### Formation energy, maximum zone-centre phonon frequency without LO shift, elastic constant C12 and minimum optical phonon frequency of crystals of four elements

This table holds calculated values for 16 crystals of four elements. It gives their formation energy, maximum zone-centre phonon frequency without LO shift, elastic constant C12 and minimum optical phonon frequency. MACE-MPA-0+D3(BJ) in MACE was used.

\begin{tabular}{lrrrrr}
\hline
crystal & structure & formation energy (eV/atom) & max. phonon at Γ, no LO shift (cm⁻¹) & C12 (GPa) & min. optical phonon at Γ (cm⁻¹) \\
\hline
Li2MgTa2O7 & I4/mmm & -2.7283 & 857.7 & 79.63 & -207.7 \\
ZnAl2SnO6 & P-3m1 & -2.3265 & 806.3 & 125.75 & 61.8 \\
KLaSn2O6 & P4/mmm & -2.3918 & 736.6 & 77.63 & 62.5 \\
Ca2TaGaN4 & P4mm & -1.0567 & 718.2 & 151.34 & 84.0 \\
ScAl2InO6 & R3 & -2.9766 & 692.8 & 159.81 & 167.5 \\
Lu2YGaO6 & P-6m2 & -3.3357 & 691.5 & 141.61 & -90.0 \\
MgHf2ZnO6 & R3 & -3.1073 & 640.4 & 139.55 & 114.8 \\
YGaPbO4 & I4mm & -2.3449 & 623.9 & 92.20 & 56.9 \\
MgBeHg2S4 & P3m1 & -0.6498 & 580.3 & 45.80 & 12.2 \\
YBiS2O & P4/nmm & -1.8915 & 512.7 & 77.88 & 33.9 \\
ZnAl4As4Se & R3m & -0.4715 & 364.4 & 61.77 & 45.4 \\
TiPbSeO2 & P4/mmm & -1.7311 & 346.2 & 118.40 & -317.4 \\
NaLiIn2Se4 & I-4 & -0.8409 & 335.7 & 26.66 & 46.9 \\
CuSbPCl & P3m1 & -0.2221 & 241.3 & 34.41 & 44.9 \\
LaYGeI2 & R3m & -1.4741 & 196.8 & 20.80 & 53.0 \\
BiSb3Te5Se & R3m & -0.2034 & 181.2 & 23.10 & 23.6 \\
\hline
\end{tabular}

The largest value of the formation energy is -0.2034 eV/atom, for BiSb3Te5Se. The smallest is -3.3357 eV/atom, for Lu2YGaO6. The elastic constant C12 and the formation energy tend to move in opposite directions. A higher elastic constant C12 mostly goes with a lower formation energy.

Compare Ca2TaGaN4 and Li2MgTa2O7. Ca2TaGaN4 has a higher elastic constant C12, 151.34 GPa against 79.63 GPa. Yet its formation energy is higher, -1.0567 eV/atom against -2.7283 eV/atom. Compare also ZnAl4As4Se with LaYGeI2. ZnAl4As4Se has the higher elastic constant C12 of the two (61.77 GPa and 20.80 GPa). Even so, the formation energy of ZnAl4As4Se is higher: -0.4715 eV/atom, against -1.4741 eV/atom for LaYGeI2. Split the table into the 9 crystals that contain oxygen and the rest. The mean formation energy is -2.5371 eV/atom for the first group and -0.7026 eV/atom for the second. The table lists imaginary phonon frequencies as negative numbers. So a negative value shows that the structure is not stable in this form. These calculations do not show whether all of these crystals can be made. Some exist only on paper.